The change in volume per atom, density of states near the Fermi level and distance to the site's neighbours of 8 point defects in crystals that contain scandium were calculated with PBE, using Quantum ESPRESSO, and are collected in the table.

```
crystal	crystal structure	defect	change in volume (%)	DOS within 0.4 eV of the Fermi level (states/eV per atom)	mean distance to neighbours (Å)
ScRh3B	Pm-3m	12.5% C	-0.2	0.5	2.03
ScN	rock salt	12.5% C	1.4	0.2	2.28
ScCo3B2	P6/mmm	8.33% C	-0.4	0.6	1.97
Sc4Ir7Si6	Im-3m	Sb-doped, cell of 34 atoms	1.8	0.4	2.67
ScHfCN	R3m	25% O	-0.1	0.1	2.33
ScRuP	P-62m	16.7% Hf	0.2	0.4	2.82
ScS	R-3m	6.25% Ti, +3% biaxial strain in the (111) plane	-0.5	0.6	2.60
ScTe	NiAs type	25% S, +1% biaxial strain in the (0001) plane	-4.0	0.8	2.78
```

For the majority of entries, a larger change in volume per atom is accompanied by a lower density of states near the Fermi level. Sb-doped Sc4Ir7Si6 and ScHfCN with 25% O depart from this tendency. Sb-doped Sc4Ir7Si6 has the larger change in volume per atom (1.8 % against -0.1 %), yet its density of states near the Fermi level (0.4 states/eV per atom) is higher than that of ScHfCN with 25% O (0.1 states/eV per atom). ScTe with 25% S has the highest density of states near the Fermi level in the table (0.8 states/eV per atom), and ScHfCN with 25% O the lowest density of states near the Fermi level (0.1 states/eV per atom).